### Computed mean nearest-neighbour distance, formation energy and minimum direct gap of crystals that contain boron

The values of mean nearest-neighbour distance, formation energy and minimum direct gap shown here for 17 crystals that contain boron come from PBEsol calculations carried out in VASP 6.6.1.

| crystal | structure | mean nearest-neighbour distance (Å) | formation energy (eV/atom) | minimum direct gap (eV) |
|---|---|---|---|---|
| Al5BP6 | P3m1 | 2.2656 | -0.3952 | 0.793 |
| B5Sb4As | R3m | 2.2012 | 0.3311 | 0.788 |
| AlBAs2 | Cm | 2.1770 | 0.1331 | 0.800 |
| Ga2BAs2P | Imm2 | 2.1769 | -0.1469 | 0.500 |
| B6Sb5P | P31m | 2.1256 | 0.2695 | 1.002 |
| InBN2 | R-3m | 1.9883 | 0.7133 | 0.688 |
| KNa2BN2 | I4/mmm | 1.9804 | -0.5492 | 2.279 |
| B3AsP2 | P3m1 | 1.9684 | -0.2809 | 2.581 |
| YScBN3 | Imm2 | 1.9194 | -0.9364 | 0.757 |
| Sc2GaInB2N6 | C2 | 1.7007 | -0.7441 | 1.897 |
| YAl3B2N6 | Cm | 1.6914 | -0.9729 | 0.919 |
| B2PN | Pmn2_1 | 1.6733 | -0.4128 | 0.623 |
| AgGeBO4 | I-4 | 1.6402 | -1.6244 | 2.058 |
| ScB3N4 | P3m1 | 1.6193 | -0.9031 | 1.860 |
| BaZrB2O6 | R-3 | 1.5889 | -3.0149 | 4.319 |
| BaSnB2O6 | R-3 | 1.5826 | -2.4744 | 4.064 |
| ScBO3 | R-3c | 1.5312 | -3.1100 | 4.231 |

The mean nearest-neighbour distance is largest for Al5BP6 and smallest for ScBO3, at 2.2656 Å and 1.5312 Å respectively. On the whole, crystals with a higher formation energy also have a larger mean nearest-neighbour distance, though the trend is not strict. This does not hold for InBN2 and Al5BP6. The formation energy of InBN2 is higher (0.7133 eV/atom against -0.3952 eV/atom), but its mean nearest-neighbour distance of 1.9883 Å is smaller than the 2.2656 Å of Al5BP6. Likewise, B2PN and YScBN3 do not follow the trend. The formation energy of B2PN is higher, at -0.4128 eV/atom against -0.9364 eV/atom for YScBN3, yet the mean nearest-neighbour distance of B2PN, 1.6733 Å, is smaller than that of YScBN3, 1.9194 Å.